### Films that contain oxygen: surface energy and band gap

Below are the surface energy and band gap of 12 films that contain oxygen. The values are results of r2SCAN calculations carried out with VASP 6.6.1.

\begin{tabular}{lrrrr}
\hline
crystal & crystal structure & film & surface energy (J/m²) & band gap (eV) \\
\hline
Ti4CO(110) & I4\_1md & 9.9 Å & 2.832 & 0.00 \\
GaCuO2(10-10) & R-3m & 6.9 Å & 1.959 & 0.00 \\
IrO2(110) & I4\_1/amd & 8.2 Å & 1.821 & 0.00 \\
SrCu2O3(100) & Cmmm & 7.8 Å & 0.953 & 0.15 \\
Ag2PdO2(010) & Immm & 11.4 Å & 0.943 & 0.00 \\
Ba2FeBiO6(110) & Fm-3m & 8.7 Å & 0.777 & 0.93 \\
Ba2CuO3(100) & Immm & 3.8 Å & 0.744 & 0.00 \\
LiBO2(010) & P2\_1/c & 6.6 Å & 0.704 & 5.96 \\
TiO2(110) & P4\_2/mnm & 13.0 Å & 0.655 & 2.46 \\
Li2O(111) & antifluorite & 10.5 Å & 0.650 & 3.44 \\
NaHO(010) & P2\_1/m & 5.1 Å & 0.578 & 3.08 \\
BaO2(001) & I4/mmm & 6.8 Å & 0.338 & 3.00 \\
\hline
\end{tabular}

Ti4CO(110) has the highest surface energy (2.832 J/m²) and BaO2(001) the lowest (0.338 J/m²). A higher surface energy usually goes together with a smaller band gap in this table. This does not hold for SrCu2O3(100) and Ba2CuO3(100): SrCu2O3(100) has the higher surface energy of the two, 0.953 J/m² compared with 0.744 J/m², while its band gap of 0.15 eV is larger than the 0.00 eV of Ba2CuO3(100).